Each row of the table below is one of 7 crystals that contain hafnium. The columns give the minimum direct gap and formation energy, which we calculated with PBE+D3(BJ) in GPAW.

```
crystal     structure  minimum direct gap (eV)  formation energy (eV/atom)
ZrHfCl8           P-1                     3.60                      −1.955
ZrHfS4         P2_1/m                     0.90                      −1.696
HfTiBr5Cl3         P1                     1.79                      −1.635
ZrHfF8           C222                     5.77                      −3.666
HfTiS4           P3m1                     0.48                      −1.532
ZrHfS4           C2/m                     0.72                      −1.696
ZrHfSnSe6        P3m1                     0.89                      −1.017
```

The minimum direct gap and the formation energy tended to move in opposite directions. Crystals whose minimum direct gap was larger mostly had a formation energy that was lower. The trend breaks for HfTiBr5Cl3 and ZrHfS4 (C2/m). Although the minimum direct gap of HfTiBr5Cl3 is larger (1.79 eV, compared with 0.72 eV for ZrHfS4 (C2/m)), the formation energy of HfTiBr5Cl3 is higher (−1.635 eV/atom, compared with −1.696 eV/atom). We split the table into two groups. The 3 crystals that contain sulfur had a mean minimum direct gap of 0.70 eV, and the rest had a mean of 3.01 eV. Of all the crystals, ZrHfF8 had the largest minimum direct gap (5.77 eV), while HfTiS4 had the smallest (0.48 eV).